Table of longitudinal speed of sound and maximum zone-centre phonon frequency without LO shift for crystals of the CsCl type

For 11 crystals of the CsCl type, we calculated the longitudinal speed of sound and maximum zone-centre phonon frequency without LO shift with PET-OMAD-S, using UPET. The results are collected in the table below.

```
crystal  longitudinal speed of sound (km/s)  max. phonon at Γ, no LO shift (cm⁻¹)
YAg                                    3.83                                126.25
YCd                                    3.67                                127.17
HfCu                                   3.70                                144.04
HfOs                                   4.45                                149.62
CaCd                                   3.63                                150.73
ScPt                                   4.08                                164.94
SrMg                                   3.67                                168.85
ScCu                                   5.15                                194.84
AlPd                                   5.34                                236.37
OsSi                                   5.70                                256.55
AlCo                                   7.24                                335.52
```

Of all entries, AlCo has the highest longitudinal speed of sound (7.24 km/s), while CaCd has the lowest (3.63 km/s). In most cases, the crystal with the higher longitudinal speed of sound also has the higher maximum zone-centre phonon frequency without LO shift. Against the tendency, the maximum zone-centre phonon frequency without LO shift of YAg is lower than that of CaCd (126.25 cm⁻¹ against 150.73 cm⁻¹), even though YAg has the higher longitudinal speed of sound (3.83 km/s against 3.63 km/s).